Listed: elastic constant C44, elastic constant C12 and formation energy of 13 crystals that contain hafnium. All values were calculated with PET-OMat-S in UPET 0.3.1.

```
crystal               C44 (GPa)  C12 (GPa)  formation energy (eV/atom)
HfSiC2 (P-4m2)              4.1       58.6                     -0.0234
Hf4PtSnC4 (P3m1)           22.3       94.9                     -0.2259
HfZn2Ga (P4/mmm)           65.4       85.5                     -0.3367
Hf3Sn3N8 (R3)              33.1       97.8                     -0.6230
HfIr2 (cubic Laves)       109.5      199.5                     -0.6674
ZrHfAlAsTe2 (P-4m2)        62.7       67.6                     -0.7658
BaHfAs2 (R-3m)             51.8       33.0                     -1.0330
NaLi2HfCuSe4 (P-42m)        5.3       13.0                     -1.0651
HfNbCrN3 (P3m1)           115.7      185.6                     -1.0736
HfTiNbN3 (P3m1)           173.7      158.2                     -1.5119
HfTiVN3 (I4mm)             93.0      206.1                     -1.5300
ZrHfNbN3 (I4mm)            80.7      242.8                     -1.5487
Hf2Ti2CN3 (R3m)           165.5      146.0                     -1.5841
```

The highest formation energy in the table is found for HfSiC2 (-0.0234 eV/atom), the lowest for Hf2Ti2CN3 (-1.5841 eV/atom). The formation energy and the elastic constant C44 tend to move in opposite directions. HfZn2Ga and NaLi2HfCuSe4 run against this. HfZn2Ga has the higher formation energy (-0.3367 eV/atom against -1.0651 eV/atom), but its elastic constant C44, 65.4 GPa, is higher than the 5.3 GPa of NaLi2HfCuSe4. NaLi2HfCuSe4 and HfNbCrN3 have nearly the same formation energy (-1.0651 eV/atom and -1.0736 eV/atom) but clearly different elastic constants C44 (5.3 GPa and 115.7 GPa).